We calculated the minimum direct gaps of 15 crystals that contain arsenic. The method was HSE06@PBE, and the program was GPAW. The results fill the table below. The atom positions and cell shapes come from an earlier relaxation with PBEsol. The mean atomic mass is bookkeeping. It follows from the formula of each crystal.

| crystal | mean atomic mass (u) | minimum direct gap (eV) |
|---|---|---|
| Al2AsPO8 (I-4) | 23.99 | 6.674 |
| AlAsO4 (P3_121) | 27.65 | 6.066 |
| MgHgAs2O7 (C2) | 44.25 | 3.498 |
| SbAsO4 (I4_1/a) | 43.45 | 3.471 |
| Ca4As2O (I4/mmm) | 46.59 | 2.373 |
| AlGa4As2P3 (Cm) | 54.86 | 2.310 |
| Ga4AsP3 (Cm) | 55.84 | 2.198 |
| Al4AsP3 (P-4m2) | 34.47 | 2.195 |
| Y2AsN (P3m1) | 66.69 | 2.010 |
| Al6SbAsP4 (Cm) | 40.21 | 1.751 |
| B4SbAs2P (P-42m) | 43.23 | 1.627 |
| Al3SbAs2 (P3m1) | 58.76 | 1.359 |
| Ga5SbAs2P2 (Cm) | 68.22 | 1.299 |
| YAl2Ga2InAs6 (Cm) | 70.56 | 1.299 |
| K5SnAs3 (P2_1/c) | 59.89 | 1.258 |

Al2AsPO8 has the largest minimum direct gap in the table, at 6.674 eV. K5SnAs3 has the smallest, at 1.258 eV. Crystals with a larger minimum direct gap mostly have a lower mean atomic mass. The rule is not strict, though. The tendency does not hold for MgHgAs2O7 and Al4AsP3. With 3.498 eV against 2.195 eV, MgHgAs2O7 has the larger minimum direct gap, but with 44.25 u against 34.47 u, its mean atomic mass is higher. Ca4As2O and Al6SbAsP4 also go against the trend. Ca4As2O has the larger minimum direct gap, 2.373 eV against 1.751 eV. Yet its mean atomic mass is higher, at 46.59 u against 40.21 u. On average, the minimum direct gap is 4.416 eV for the 5 crystals that contain oxygen, and 1.731 eV for the others.